### Table of defect formation energy and outward shift of the neighbours for germanium vacancies in crystals that contain germanium

The following values of defect formation energy and outward shift of the neighbours for 10 germanium vacancies in crystals that contain germanium are calculated, not measured. The calculations used MACE-MPA-0 as implemented in MACE 0.3.16.

```
crystal     crystal structure                                       defect  defect formation energy (eV)  mean outward shift of neighbours (Å)
Si2GeC                    R3m                 Ge vacancy, cell of 27 atoms                         -1.35                                 -0.31
Ge2TeS                     Cm   Ge vacancy (6-fold site), cell of 35 atoms                         -0.22                                  0.17
GeSb2Te4                    –          Ge vacancy, sheet, cell of 27 atoms                          1.01                                 -0.05
Ge7C                     P3m1   Ge vacancy (site 7 of 7), cell of 31 atoms                          1.54                                  0.27
Si3Ge2                   R-3m  Ge vacancy (next to 4 Ge), cell of 29 atoms                          1.72                                 -0.36
SiGe3                    P3m1   Ge vacancy (site 3 of 6), cell of 31 atoms                          1.88                                 -0.28
SiGe                   P6_3mc   Ge vacancy (site 1 of 2), cell of 31 atoms                          2.19                                 -0.29
Ti5Ge3O              P6_3/mcm                 Ge vacancy, cell of 35 atoms                          3.09                                 -0.03
Si3GeO8                  P2/m                 Ge vacancy, cell of 47 atoms                          9.91                                  0.06
Cs2TiGe3O9             P6_3/m                 Ge vacancy, cell of 29 atoms                          9.96                                  0.09
```

The outward shift of the neighbours shows no obvious dependence on the defect formation energy across the table. Only neutral defects are considered, and the pure elements serve as the source and sink of atoms for their energies.